**Minimum direct gaps: results for crystals that contain tellurium**

This table holds minimum direct gaps for 9 crystals that contain tellurium. The calculations used PW91 as implemented in GPAW 26.7.0. Geometries were taken from an earlier relaxation with r2SCAN. The column with mean atomic mass needs no calculation. The formula fixes it.

\begin{tabular}{lrr}
\hline
crystal & mean atomic mass (u) & minimum direct gap (eV) \\
\hline
GeSn2Te2Se (P3m1) & 107.4 & 0.4 \\
ZrGeTe4 (Cmc2\_1) & 112.4 & 0.5 \\
Sn4Te2SeS (Pm) & 105.1 & 0.8 \\
Sn6Pb2Te2Se5S (Pm) & 113.0 & 1.0 \\
Zn2PbTe2Se (Imm2) & 112.0 & 1.1 \\
BaTeS2 (P-42\_1m) & 82.3 & 1.2 \\
Mg3Zn5Te8 (Pm) & 88.8 & 1.5 \\
Mg2PbTe2Se (Imm2) & 98.3 & 1.7 \\
HfTeH2O6 (R-3) & 40.4 & 2.9 \\
\hline
\end{tabular}

The largest minimum direct gap is found for HfTeH2O6 (2.9 eV), the smallest minimum direct gap for GeSn2Te2Se (0.4 eV). Where the minimum direct gap is larger, the mean atomic mass is usually lower. Sn6Pb2Te2Se5S is an exception. Its minimum direct gap is larger than that of GeSn2Te2Se (1.0 eV against 0.4 eV), but its mean atomic mass is higher (113.0 u against 107.4 u). This also happens for Zn2PbTe2Se and Sn4Te2SeS. Zn2PbTe2Se has the larger minimum direct gap, 1.1 eV compared with 0.8 eV. Still, the mean atomic mass of Zn2PbTe2Se is higher, 112.0 u compared with 105.1 u.